### Screening results: density of states near the Fermi level and Poisson's ratio for crystals that contain copper

For this screening we calculated the density of states near the Fermi level and Poisson's ratio of 12 crystals that contain copper using r2SCAN as implemented in VASP, and the results are collected in the table.

```
crystal         structure  DOS within 0.2 eV of the Fermi level (states/eV per atom)  Poisson's ratio
CuO              P4_2/mmc                                                        0.6             0.43
CuPd            CsCl type                                                        0.9             0.37
NiCu3          Cu3Au type                                                        0.5             0.36
TiCu            CsCl type                                                        0.6             0.35
MnCu3          Cu3Au type                                                        0.4             0.34
BeCu3S4             P-43m                                                        0.5             0.34
Al3Cu          Cu3Au type                                                        0.3             0.31
LuCuO3   cubic perovskite                                                        0.2             0.31
CuPbPF             P4/mmm                                                        0.2             0.29
LaCuO3   cubic perovskite                                                        0.2             0.28
Al3Cu              P4/mmm                                                        0.3             0.26
Mg3CuO4             Pm-3m                                                        0.2             0.24
```

The density of states near the Fermi level and the Poisson's ratio follow each other fairly well. A higher density of states near the Fermi level usually means a higher Poisson's ratio. Compare Al3Cu (P4/mmm) with LuCuO3: the density of states near the Fermi level is higher for Al3Cu (P4/mmm) (0.3 states/eV per atom against 0.2 states/eV per atom), while the Poisson's ratio is lower (0.26 against 0.31). The highest Poisson's ratio belongs to CuO and the lowest Poisson's ratio to Mg3CuO4, with 0.43 and 0.24 respectively.